Here are 10 crystals of three elements with their transverse speed of sound, Poisson's ratio, mean nearest-neighbour distance and shear modulus. The values come from PBEsol calculations run in VASP.

| crystal | transverse speed of sound (km/s) | Poisson's ratio | mean nearest-neighbour distance (Å) | shear modulus (GPa) |
|---|---|---|---|---|
| K2AgAs (Cmcm) | 1.784 | 0.28 | 2.9541 | 11.88 |
| K4H3F (Pm-3m) | 2.683 | 0.22 | 2.7494 | 12.82 |
| CaSn2Pb (P4/mmm) | 1.707 | 0.30 | 3.3575 | 21.84 |
| AuPdSn8 (C222) | 1.628 | 0.34 | 2.7962 | 22.82 |
| Al3SbAs2 (Cmcm) | 2.491 | 0.33 | 2.6203 | 30.66 |
| Li2TiAl (Heusler) | 4.411 | 0.18 | 2.6590 | 49.52 |
| TiCoBi (half-Heusler) | 2.451 | 0.31 | 2.5760 | 59.84 |
| LuNiSb (half-Heusler) | 2.614 | 0.24 | 2.6777 | 68.49 |
| SiCO4 (F-43m) | 5.735 | 0.33 | 1.4055 | 70.81 |
| InB3P4 (P-4m2) | 4.569 | 0.24 | 2.0528 | 82.23 |

Broadly, the crystals with a larger mean nearest-neighbour distance are the ones with a lower shear modulus, though there are exceptions. LuNiSb doesn't fit that tendency. Its mean nearest-neighbour distance is larger than that of Al3SbAs2 (2.6777 Å against 2.6203 Å), yet its shear modulus is higher (68.49 GPa against 30.66 GPa). The mean nearest-neighbour distance ranges from 1.4055 Å for SiCO4 up to 3.3575 Å for CaSn2Pb. Compare Al3SbAs2 (mean nearest-neighbour distance 2.6203 Å, shear modulus 30.66 GPa) with TiCoBi (mean nearest-neighbour distance 2.5760 Å, shear modulus 59.84 GPa): close in the first, clearly apart in the second.